# Table of bulk modulus, band gap, mean nearest-neighbour distance and shear modulus for crystals of four elements

Calculated values of bulk modulus, band gap, mean nearest-neighbour distance and shear modulus for 7 crystals of four elements follow. Method: r2SCAN, program: GPAW.

```
crystal      structure  bulk modulus (GPa)  band gap (eV)  mean nearest-neighbour distance (Å)  shear modulus (GPa)
LiLaCdP2          Pmmm                65.2            0.0                                2.646                37.12
ZnHgSeS           Pmm2                62.1            0.5                                2.438                20.87
Al4SbAsP2        P-42m                76.1            0.9                                2.443                43.95
LiScRhSb         F-43m               114.3            1.0                                2.781                58.61
Li3NbTe3Se         R3m                 8.8            1.8                                2.552                 4.65
KMgBiH6           P3m1                10.2            2.8                                1.913                 6.45
Cs2Li2Br3Cl       P4mm                17.0            4.9                                2.772                 7.12
```

The order by bulk modulus and the order by shear modulus are identical for every entry. The bulk modulus is highest for LiScRhSb at 114.3 GPa and lowest for Li3NbTe3Se at 8.8 GPa.

Whether every crystal here can actually be made is not settled by these calculations, and some are known only on paper.